## Maximum gap near the Fermi level and maximum atomic spin moment for aluminium-doped crystals

For 8 aluminium-doped crystals, the table gives the maximum gap near the Fermi level and maximum atomic spin moment, as calculated with PBE in GPAW 26.7.0.

<table>
<tr><th>crystal</th><th>crystal structure</th><th>defect</th><th>max. gap near the Fermi level (eV)</th><th>max. spin moment of an atom (μB)</th></tr>
<tr><td>Mg2SiSnN4</td><td>I-4</td><td>Al-doped, cell of 32 atoms</td><td>2.0</td><td>0.04</td></tr>
<tr><td>Si</td><td>I-43m</td><td>Al-doped, cell of 46 atoms</td><td>1.1</td><td>0.05</td></tr>
<tr><td>Cs2SnCl6</td><td>Fm-3m</td><td>Al-doped, cell of 36 atoms</td><td>2.6</td><td>0.07</td></tr>
<tr><td>ZnSnO3</td><td>C2/m</td><td>Al-doped, cell of 30 atoms</td><td>1.0</td><td>0.21</td></tr>
<tr><td>Ba2ZrPbO6</td><td>P4/mmm</td><td>Al-doped, cell of 40 atoms</td><td>1.2</td><td>0.08</td></tr>
<tr><td>CaSiSnO5</td><td>C2/c</td><td>Al-doped, cell of 32 atoms</td><td>3.3</td><td>0.16</td></tr>
<tr><td>Si3Ge3N8</td><td>Imm2</td><td>Al-doped, cell of 28 atoms</td><td>2.0</td><td>0.04</td></tr>
<tr><td>SiO2</td><td>P1</td><td>Al-doped, cell of 48 atoms</td><td>6.1</td><td>0.21</td></tr>
</table>

No clear link between maximum gap near the Fermi level and maximum atomic spin moment is visible here. The largest maximum gap near the Fermi level belongs to Al-doped SiO2, at 6.1 eV. The smallest belongs to Al-doped ZnSnO3, at 1.0 eV.